For 7 point defects in crystals that contain bromine we calculated the maximum shift of a host atom and maximum atomic spin moment with rVV10, using the unnamed code. The results are collected in the table below.

```
crystal      crystal structure                                             defect  max. shift of a host atom (Å)  max. spin moment of an atom (μB)
Mg2FeBr5Cl                P3m1        Mg vacancy (next to 6 Br), cell of 35 atoms                          0.087                              3.53
CrSBr                     Pmmn                        S vacancy, cell of 35 atoms                          0.154                              2.98
ThCa2HfBr12               Pmm2         Br vacancy (site 3 of 8), cell of 31 atoms                          0.219                              0.23
Ge3I5Br                   P3m1          I vacancy (site 2 of 5), cell of 35 atoms                          0.470                              0.19
ThBaBr6                   Pmma                  Ba interstitial, cell of 33 atoms                          0.568                              0.33
PbBr2                     P3m1  Br-on-Pb antisite (site 2 of 3), cell of 36 atoms                          0.703                              0.21
GaNiS2Br2                 Pmm2                   S interstitial, cell of 25 atoms                          1.168                              0.20
```

A larger maximum shift of a host atom is, on the whole, accompanied by a smaller maximum atomic spin moment. The comparison of the Br-on-Pb antisite in PbBr2 with the I vacancy in Ge3I5Br runs counter to this trend. Although the Br-on-Pb antisite in PbBr2 has the larger maximum shift of a host atom of the two (0.703 Å against 0.470 Å), its maximum atomic spin moment is larger (0.21 μB against 0.19 μB). The Mg vacancy in Mg2FeBr5Cl shows the largest maximum atomic spin moment (3.53 μB) and the I vacancy in Ge3I5Br the smallest (0.19 μB).